## Crystals that contain bromine, calculated mean nearest-neighbour distance, band gap, formation energy and density

The table lists mean nearest-neighbour distance, band gap, formation energy and density for 9 crystals that contain bromine, calculated with PBEsol in Quantum ESPRESSO 7.5. As a rule, band gaps calculated with PBEsol fall below measured values.

| crystal | structure | mean nearest-neighbour distance (Å) | band gap (eV) | formation energy (eV/atom) | density (g/cm³) |
|---|---|---|---|---|---|
| Cu4I3Br | P-43m | 2.499 | 0.91 | -0.28 | 5.937 |
| ZnCoAsBr | R3m | 2.313 | 0.00 | -0.08 | 5.937 |
| CrCoBr4 | Cmmm | 2.521 | 0.00 | -0.56 | 5.296 |
| In6Br3N | Fm-3m | 2.742 | 0.00 | 0.10 | 4.995 |
| RbZrBr3 | P6_3/mmc | 2.924 | 0.00 | -1.53 | 4.573 |
| RbMgHBr2 | Pmmm | 2.556 | 3.91 | -1.25 | 3.758 |
| Cs3RbBr4 | Pm-3m | 3.559 | 4.25 | -1.90 | 3.702 |
| Rb3SbBr6 | Fm-3m | 3.097 | 2.77 | -1.39 | 3.408 |
| Li2BrCl | Pmc2_1 | 2.394 | 5.17 | -1.77 | 2.413 |

A larger band gap tends to go with a lower density. Cu4I3Br and In6Br3N break the pattern. The band gap of Cu4I3Br is larger (0.91 eV against 0.00 eV), but its density is higher (5.937 g/cm³ against 4.995 g/cm³).